### Calculated densities of crystals of space group P4/mmm

For 6 crystals of space group P4/mmm, the densities given below were calculated with BLYP+D3(BJ) using VASP. The column for mean atomic mass reflects only the formula of each crystal, not any calculated property.

```
crystal  density (g/cm³)  mean atomic mass (u)
Ba                   4.0                 137.3
O                    2.6                  16.0
MgSi                 2.7                  26.2
FePt                15.1                 125.5
ZrTiN2               6.5                  41.8
FeNi                 8.7                  57.3
```

The mean atomic mass and the density tend to rise together in this table. One departure from the trend concerns Ba and FeNi. The mean atomic mass is 137.3 u for Ba and 57.3 u for FeNi, while the density is 4.0 g/cm³ and 8.7 g/cm³ respectively, so the density of Ba is lower. The volume per atom of Ba is 57.04 Å³, against 10.96 Å³ for FeNi. This larger volume explains why Ba is the less dense crystal even though its atoms are heavier on average.